# Log entry: minimum direct gaps of crystals of three elements

The numbers in this table are calculated, not measured: minimum direct gaps for 9 crystals of three elements, from PBEsol runs in Quantum ESPRESSO. Structures come from an earlier relaxation with PBE. The mean atomic mass is not a calculated result. It follows directly from the formula.

```
crystal           minimum direct gap (eV)  mean atomic mass (u)
TaSbO5 (Cmcm)                        1.00                    55
LiBiO3 (R-3)                         1.23                    53
NbBiO4 (Cmmm)                        1.46                    61
Sc3Al2N5 (R-3m)                      1.46                    26
Mg3CdTe4 (P-43m)                     1.66                    87
ZrHf3O8 (Immm)                       3.69                    63
La4Y2O9 (C2/m)                       3.96                    58
Na2BrCl (R-3m)                       4.03                    40
MgZrF6 (Fm-3m)                       6.73                    29
```

We see no clear connection between minimum direct gap and mean atomic mass for these crystals. The minimum direct gap of MgZrF6 is largest in the table at 6.73 eV, while that of TaSbO5 is smallest at 1.00 eV.